The following table gives calculated values for 9 crystals of space group P-3m1. The mean nearest-neighbour distance, density, formation energy and density of states near the Fermi level were computed with r2SCAN, and all runs were performed with VASP.

| crystal | mean nearest-neighbour distance (Å) | density (g/cm³) | formation energy (eV/atom) | DOS within 0.2 eV of the Fermi level (states/eV per atom) |
|---|---|---|---|---|
| ZrMo3C2N2 | 2.188 | 8.2 | -0.30 | 0.397 |
| HfMoC2 | 2.263 | 10.4 | -0.23 | 0.285 |
| Cd2NF | 2.391 | 7.3 | -0.54 | 0.179 |
| Cr3NiAs4 | 2.521 | 6.5 | -0.35 | 0.359 |
| Cu2Rh | 2.544 | 10.2 | 0.03 | 0.787 |
| Zn3TeSe2 | 2.694 | 6.6 | -0.41 | 0.198 |
| Zn2SnTe2Se | 2.854 | 6.6 | -0.29 | 0.167 |
| Cd3TeSe2 | 2.887 | 7.0 | -0.54 | 0.164 |
| Mg2ZnTe3 | 2.923 | 5.4 | -0.70 | 0.125 |

The table shows a tendency for formation energy and density of states near the Fermi level to increase together, though not without exceptions. The comparison of HfMoC2 with ZrMo3C2N2 runs against this tendency. Although the formation energy of HfMoC2 is higher, at -0.23 eV/atom compared with -0.30 eV/atom, its density of states near the Fermi level of 0.285 states/eV per atom is lower than the 0.397 states/eV per atom of ZrMo3C2N2.